For 7 films with (001) faces, the ionisation energy, minimum direct gap and electron affinity were calculated with MS2. The program used was VASP 6.6.1. The table below shows the results. The structures used here are not relaxed with the same method. They were relaxed earlier with r2SCAN.

\begin{tabular}{lrrrrr}
\hline
crystal & crystal structure & film & ionisation energy (eV) & minimum direct gap (eV) & electron affinity (eV) \\
\hline
GeSnO4(001) & I4\_1/a & 10.7 Å & 8.056 & 1.728 & 6.4 \\
ZnWO4(001) & P2/c & 12.3 Å & 7.855 & 3.118 & 5.0 \\
Ta2O5(001) & C2/c & 8.0 Å & 8.479 & 3.243 & 5.3 \\
HfO2(001) & Pbca & 5.0 Å & 7.473 & 3.515 & 4.0 \\
BiPO4(001) & Cmcm & 10.8 Å & 7.355 & 4.158 & 3.3 \\
CaI2(001) & Pnnm & 13.7 Å & 6.345 & 4.209 & 2.1 \\
RbCl(001) & rock salt & 16.7 Å & 6.202 & 5.367 & 0.8 \\
\hline
\end{tabular}

Of all crystals in the table, Ta2O5(001) has the highest ionisation energy and RbCl(001) the lowest. As a rule of thumb for this table, the larger the electron affinity, the higher the ionisation energy. Not every pair of crystals follows it. Compare GeSnO4(001) and Ta2O5(001). GeSnO4(001) has the larger electron affinity, 6.4 eV against 5.3 eV. Its ionisation energy, however, is lower: 8.056 eV against 8.479 eV.